Calculated volume per atom, maximum atomic spin moment and formation energy for crystals of space group Amm2

Listed are 10 crystals of space group Amm2 with their volume per atom, maximum atomic spin moment and formation energy, as calculated with PBE+D3(BJ) in VASP. Mean atomic masses follow from the chemical formulas and are not results of the calculations.

```
crystal    volume per atom (Å³)  max. spin moment of an atom (μB)  mean atomic mass (u)  formation energy (eV/atom)
Ti2I3Cl3                  29.53                              0.14                 72.85                       -1.39
CdNiO4                    10.79                              0.18                 39.18                       -0.32
LaCeTe6                   30.44                              0.66                130.58                       -1.05
VInAs2Cl2                 25.03                              0.97                 64.42                       -0.42
ScVTe10                   30.93                              1.10                114.32                       -0.28
Mn4TeSe3                  18.89                              1.56                 73.03                       -0.26
VBiBr2N2                  17.38                              1.57                 74.62                        0.54
Fe4Te3S                   19.34                              1.92                 79.78                       -0.15
Fe4Te3Se                  19.68                              1.95                 85.64                       -0.10
VAlAs2I2                  25.10                              2.33                 80.26                       -0.21
```

In most cases, the maximum atomic spin moment increases as the formation energy does. Against this tendency, VBiBr2N2 has a higher formation energy than VAlAs2I2 (0.54 eV/atom against -0.21 eV/atom) and still a smaller maximum atomic spin moment (1.57 μB against 2.33 μB). The maximum atomic spin moment ranges from 0.14 μB for Ti2I3Cl3 to 2.33 μB for VAlAs2I2.